We used LAMMPS 22 Jul 2025 with rigid-ion Morse to calculate the surface energy and mean nearest-neighbour distance of 13 films with (0001) faces that contain oxygen. The table shows the values.

| crystal | crystal structure | film | surface energy (J/m²) | mean nearest-neighbour distance (Å) |
|---|---|---|---|---|
| SiO2(0001) | P3_121 | 7.4 Å | 2.56 | 1.537 |
| Al2O3(0001) | R-3c | 10.9 Å | 2.74 | 1.762 |
| MgSiO3(0001) | R-3 | 13.7 Å | 1.51 | 1.778 |
| TiNiO3(0001) | R-3 | 4.5 Å | 2.41 | 1.779 |
| MgGeO3(0001) | R-3 | 9.3 Å | 1.23 | 1.883 |
| TiZnO3(0001) | R-3 | 18.8 Å | 0.98 | 1.924 |
| MgTiO3(0001) | R-3 | 13.9 Å | 1.09 | 1.931 |
| Sc2O3(0001) | R-3c | 4.7 Å | 1.83 | 1.988 |
| ZnSnO3(0001) | R-3 | 19.1 Å | 0.87 | 2.001 |
| MgSnO3(0001) | R-3 | 9.5 Å | 0.99 | 2.004 |
| MgO(0001) | P6_3/mmc | 12.7 Å | 0.88 | 2.025 |
| Li2MnO2(0001) | P-3m1 | 20.9 Å | 0.69 | 2.034 |
| CaSnO3(0001) | R-3 | 20.3 Å | 1.00 | 2.084 |

The mean nearest-neighbour distance ranges from 1.537 Å for SiO2(0001) to 2.084 Å for CaSnO3(0001). Crystals with a higher surface energy mostly have a smaller mean nearest-neighbour distance. Compare CaSnO3(0001) and ZnSnO3(0001). The surface energy is 1.00 J/m² for CaSnO3(0001) and 0.87 J/m² for ZnSnO3(0001). The mean nearest-neighbour distance of CaSnO3(0001), 2.084 Å, is nevertheless larger than that of ZnSnO3(0001), 2.001 Å.